## Crystals of the Cu3Au type: density, electron–phonon coupling constant, volume per atom and phonon-limited resistivity at 300 K

For 6 crystals of the Cu3Au type I calculated density, electron–phonon coupling constant, volume per atom and phonon-limited resistivity at 300 K with r2SCAN. The runs were done in the unnamed plane-wave code, and the results are in the table.

| crystal | density (g/cm³) | electron–phonon coupling λ | volume per atom (Å³) | resistivity from phonons at 300 K (μΩ cm) |
|---|---|---|---|---|
| Cu3Ge | 8.83 | 0.3 | 12.4 | 5.8 |
| TaIr3 | 21.24 | 0.2 | 14.8 | 7.8 |
| Ru3Mo | 11.82 | 0.8 | 14.0 | 11.5 |
| AgMo3 | 10.47 | 0.5 | 15.7 | 12.1 |
| AgW3 | 17.23 | 0.5 | 15.9 | 12.8 |
| YSn3 | 7.14 | 1.3 | 25.9 | 27.1 |

Crystals with a higher phonon-limited resistivity at 300 K tend to have a larger electron–phonon coupling constant as well, though not without exceptions. Compare AgW3 with Ru3Mo: phonon-limited resistivity at 300 K 12.8 μΩ cm against 11.5 μΩ cm, so AgW3 has the higher phonon-limited resistivity at 300 K. Its electron–phonon coupling constant, 0.5, is still smaller than the 0.8 of Ru3Mo. The largest electron–phonon coupling constant in the table belongs to YSn3 (1.3), the smallest to TaIr3 (0.2).